Density and volume per atom across crystals that contain nitrogen

The table lists the density and volume per atom of 14 crystals that contain nitrogen, all calculated with PBE in VASP.

| crystal | structure | density (g/cm³) | volume per atom (Å³) |
|---|---|---|---|
| TaW2N3 | P-62c | 15.487 | 10.555 |
| ZrHf5C2N4 | C2/m | 12.215 | 12.051 |
| WN2 | P-6m2 | 12.141 | 9.659 |
| ZrHfTaNb2N5 | Imm2 | 10.443 | 11.235 |
| Ti2WN3 | Immm | 9.085 | 9.797 |
| HgSiN2 | P3m1 | 8.363 | 12.742 |
| TiMo3N4 | P-3m1 | 8.123 | 10.010 |
| AlCu2IN2 | I-4m2 | 6.169 | 13.862 |
| Ga2In3As2N3 | Imm2 | 6.026 | 18.621 |
| Zr2Zn4SiGeN8 | P1 | 5.441 | 12.527 |
| InAlN2 | I-42d | 5.401 | 13.052 |
| Ga7As3PN3 | R3m | 5.186 | 17.972 |
| YSc2N3 | I4/mmm | 4.812 | 12.701 |
| Sc3AlN4 | P-43m | 3.326 | 13.597 |

Of all entries, Ga2In3As2N3 shows the largest volume per atom (18.621 Å³), while WN2 shows the smallest (9.659 Å³). A larger volume per atom usually goes with a lower density, although the trend is not strict.

AlCu2IN2 and YSc2N3 run against this trend: AlCu2IN2 has the larger volume per atom (13.862 Å³ against 12.701 Å³), yet its density is higher, 6.169 g/cm³ against 4.812 g/cm³. AlCu2IN2 has more volume per atom than YSc2N3 and is still the denser crystal. Its atoms are heavier on average, at 51.50 u compared with 36.81 u, and this accounts for the difference.